### Calculated net spin moment per atom and degree of spin polarisation near the Fermi level of crystals of two elements

The table lists the net spin moment per atom and degree of spin polarisation near the Fermi level of 8 crystals of two elements, calculated with HLE17 in VASP. Before these calculations, the structures were relaxed with PBEsol, which is a different method. The calculations do not provide the mean atomic mass. It is obtained from the formula of each crystal.

```
crystal   structure  net moment per atom (μB)  mean atomic mass (u)  degree of spin polarisation (%)
Mn3Ga4         Immm                       1.4                    63                            34.68
Al3Fe4       I4/mmm                       1.3                    43                            22.31
Mn3B4          Immm                       1.0                    30                             5.21
VO2          rutile                       0.3                    28                           100.00
AlCo3    Cu3Au type                       1.1                    51                            44.76
Al3Co4       I4/mmm                       0.7                    45                            45.74
Co8Pt        I4/mmm                       1.6                    74                            73.30
Fe3N          P-6m2                       1.6                    45                            77.33
```

The highest degree of spin polarisation near the Fermi level in the table belongs to VO2, at 100.00 %, and the lowest degree of spin polarisation near the Fermi level to Mn3B4, at 5.21 %. The degree of spin polarisation near the Fermi level does not follow the mean atomic mass in any clear way here.